Crystals of space group P2_1/m: calculated density and effective electron mass

Using LDA in CP2K, we computed the density and effective electron mass of 10 crystals of space group P2_1/m. The table summarizes what came out.

```
crystal    density (g/cm³)  electron mass (mₑ)
Y2O3                  5.76               0.952
SiSn2N4               5.50               0.261
ZnSnO2                6.24               0.359
Ca3SO6                3.19               0.545
ScSbTe2Se             5.85               0.577
Ge2SnN4               5.76               0.236
In2SeS                5.99               0.217
Ge3P2N2               4.53               0.295
Ge2SiN4               4.81               0.410
SiGe                  4.06               0.250
```

The highest density in the table belongs to ZnSnO2, and the lowest density belongs to Ca3SO6. In this table, density and effective electron mass show no clear relation to each other. Splitting the table by whether the crystals contain tin gives a mean density of 5.83 g/cm³ for those 3 crystals and 4.88 g/cm³ for the rest. Y2O3 and ScSbTe2Se are close in density, at 5.76 g/cm³ and 5.85 g/cm³, while their effective electron mass differs noticeably: 0.952 mₑ for Y2O3, 0.577 mₑ for ScSbTe2Se.